# Calculated densities of crystals of three elements

The densities shown below were computed for 9 crystals of three elements using PBE+D4 in CP2K 2026.2. The mean atomic mass is not a result of the calculations but follows directly from the chemical formula.

| crystal | structure | density (g/cm³) | mean atomic mass (u) |
|---|---|---|---|
| CsRbH2 | P4/mmm | 3.12 | 55.10 |
| LiBiCl4 | C2/m | 3.85 | 59.62 |
| LiGaO2 | P6_3/mmc | 4.09 | 27.17 |
| Ga2AsP | P3m1 | 4.73 | 61.34 |
| MgHgS2 | P-4m2 | 4.91 | 72.25 |
| Ga3PN2 | Amm2 | 5.20 | 44.69 |
| LiMgBi | P4/nmm | 5.69 | 80.08 |
| Lu4Sb3P | Pm-3m | 8.79 | 137.02 |
| AuBiO2 | P4mm | 11.67 | 109.49 |

A higher density generally goes along with a higher mean atomic mass in this set. Not every pair follows this pattern. Although LiGaO2 has a higher density than CsRbH2, 4.09 g/cm³ versus 3.12 g/cm³, its mean atomic mass of 27.17 u is lower than that of CsRbH2, which is 55.10 u. Comparing CsRbH2 with LiGaO2, the heavier atoms of CsRbH2 would by themselves raise its density. Its volume per atom of 29.30 Å³, however, exceeds the 11.04 Å³ of LiGaO2, and since density is the ratio of mass to volume, CsRbH2 ends up the less dense. Ga3PN2 and LiBiCl4 form one more exception. The density is higher for Ga3PN2 (5.20 g/cm³) than for LiBiCl4 (3.85 g/cm³), whereas the mean atomic mass of Ga3PN2 is lower, with 44.69 u against 59.62 u for LiBiCl4. The lower density of LiBiCl4 follows from the space its atoms occupy. Its volume per atom is 25.72 Å³, compared with 14.29 Å³ for Ga3PN2, and this outweighs the heavier atoms, because density is mean atomic mass over volume per atom. Of all entries, AuBiO2 shows the highest density and CsRbH2 the lowest.